The table lists elastic constant C11, Debye temperature and density for 16 crystals that contain carbon, calculated with PET-MAD-S 1.6 in UPET 0.3.1. Some of these crystals exist only on paper. The calculations do not show whether each can be made.

```json
[
  {"crystal": "TiNbCN (P4/mmm)", "C11 (GPa)": 450.97, "elastic Debye temperature (K)": 749.1, "density (g/cm³)": 6.59},
  {"crystal": "Hf2Ti3C5 (R-3m)", "C11 (GPa)": 467.02, "elastic Debye temperature (K)": 678.9, "density (g/cm³)": 8.35},
  {"crystal": "TaNb2CN2 (P3m1)", "C11 (GPa)": 504.51, "elastic Debye temperature (K)": 630.4, "density (g/cm³)": 10.13},
  {"crystal": "HfTiCN (P4/mmm)", "C11 (GPa)": 458.20, "elastic Debye temperature (K)": 624.0, "density (g/cm³)": 9.52},
  {"crystal": "TiTaCN (P4/mmm)", "C11 (GPa)": 468.22, "elastic Debye temperature (K)": 610.3, "density (g/cm³)": 10.18},
  {"crystal": "TiW2CN2 (P-6m2)", "C11 (GPa)": 499.25, "elastic Debye temperature (K)": 604.1, "density (g/cm³)": 12.47},
  {"crystal": "Ti2W3CN4 (P3m1)", "C11 (GPa)": 497.22, "elastic Debye temperature (K)": 598.9, "density (g/cm³)": 11.84},
  {"crystal": "TiMoC (I-4m2)", "C11 (GPa)": 457.52, "elastic Debye temperature (K)": 556.0, "density (g/cm³)": 6.71},
  {"crystal": "Ti4InSbC2 (P-6m2)", "C11 (GPa)": 236.52, "elastic Debye temperature (K)": 492.2, "density (g/cm³)": 6.28},
  {"crystal": "HfTa3C4 (P4/mmm)", "C11 (GPa)": 438.77, "elastic Debye temperature (K)": 476.7, "density (g/cm³)": 14.01},
  {"crystal": "Hf5CN4 (R-3m)", "C11 (GPa)": 405.94, "elastic Debye temperature (K)": 470.9, "density (g/cm³)": 13.50},
  {"crystal": "WMoC (P3m1)", "C11 (GPa)": 461.91, "elastic Debye temperature (K)": 446.0, "density (g/cm³)": 12.95},
  {"crystal": "Ta3VC2 (P3m1)", "C11 (GPa)": 415.08, "elastic Debye temperature (K)": 417.9, "density (g/cm³)": 13.04},
  {"crystal": "Ta8C5 (R-3m)", "C11 (GPa)": 418.39, "elastic Debye temperature (K)": 414.8, "density (g/cm³)": 14.70},
  {"crystal": "Nb2C (CdI2 type)", "C11 (GPa)": 351.40, "elastic Debye temperature (K)": 381.8, "density (g/cm³)": 7.72},
  {"crystal": "Ge4Pb7C3 (R3m)", "C11 (GPa)": 84.63, "elastic Debye temperature (K)": 192.7, "density (g/cm³)": 8.03}
]
```

TaNb2CN2 has the highest elastic constant C11 in the table (504.51 GPa), Ge4Pb7C3 the lowest (84.63 GPa). The table shows a tendency toward a higher Debye temperature in crystals with a higher elastic constant C11. One exception: Ti2W3CN4, with elastic constant C11 497.22 GPa, has a Debye temperature of 598.9 K, while TiNbCN, with elastic constant C11 450.97 GPa, has 749.1 K. So Ti2W3CN4 has the higher elastic constant C11 but its Debye temperature is lower.